Computed net spin moments per atom of crystals of space group Pmm2 that contain platinum

This entry records net spin moments per atom of 10 crystals of space group Pmm2 that contain platinum. The values were calculated with LDA, using Quantum ESPRESSO 7.5. The crystal structures had been relaxed with PBEsol beforehand. The mean atomic mass was not calculated but followed from the formula.

```json
[
  {"crystal": "Al8Co3NiCu3Pt", "mean atomic mass (u)": 52, "net moment per atom (μB)": 0.00},
  {"crystal": "CoNi6Pt", "mean atomic mass (u)": 76, "net moment per atom (μB)": 0.75},
  {"crystal": "FeNi2Pt", "mean atomic mass (u)": 92, "net moment per atom (μB)": 1.17},
  {"crystal": "Al8Co3Cu3Pt2", "mean atomic mass (u)": 61, "net moment per atom (μB)": 0.03},
  {"crystal": "Fe2Ni4PdPt", "mean atomic mass (u)": 81, "net moment per atom (μB)": 1.16},
  {"crystal": "Co2NiCuPt2", "mean atomic mass (u)": 105, "net moment per atom (μB)": 0.83},
  {"crystal": "Fe2Ni3Pd2Pt", "mean atomic mass (u)": 87, "net moment per atom (μB)": 1.15},
  {"crystal": "CrFePdPt", "mean atomic mass (u)": 102, "net moment per atom (μB)": 0.00},
  {"crystal": "CrFeNiPt", "mean atomic mass (u)": 90, "net moment per atom (μB)": 0.00},
  {"crystal": "CrFeAuPt", "mean atomic mass (u)": 125, "net moment per atom (μB)": 0.00}
]
```

A mean net spin moment per atom of 0.00 μB was found for the 3 crystals that contain chromium, and of 0.73 μB for the others. The data gave no sign of a clear link between net spin moment per atom and mean atomic mass.